The elastic constant C33, elastic constant C12 and lattice parameter a of 15 crystals of space group I-42m that contain sulfur in this table come from PET-OMAD-S calculations in UPET 0.3.1.

```
crystal    C33 (GPa)  C12 (GPa)  a (Å)
NaAg2SbS4       36.7      41.33   6.20
Li2ZnSnS4       54.7      42.78   5.39
Ag3PS4          77.3      58.26   5.56
MgZn2CdS4       89.2      56.34   5.52
GaInCu2S4       95.0      69.33   5.40
Cu2ZnSnS4       97.4      66.46   5.37
Cu2HgSiS4       98.5      73.24   5.40
Al2CuAgS4      101.7      71.31   5.30
TiZnCu2S4      101.7      84.06   5.30
NbCu3S4        107.0      86.32   5.26
Zn2AlCuS4      108.6      66.33   5.31
ZnCu2GeS4      109.5      69.85   5.25
VCu3S4         110.9      86.35   5.18
HfCu4S4        115.5      56.13   5.47
Cu3PS4         119.7      78.11   5.14
```

Crystals with a higher elastic constant C33 mostly have a smaller lattice parameter a. The trend fails for HfCu4S4 against Al2CuAgS4. Elastic constant C33: 115.5 GPa and 101.7 GPa. Lattice parameter a: 5.47 Å and 5.30 Å. So HfCu4S4 has the higher elastic constant C33, yet its lattice parameter a is larger. The highest elastic constant C33 belongs to Cu3PS4 (119.7 GPa), the lowest to NaAg2SbS4 (36.7 GPa).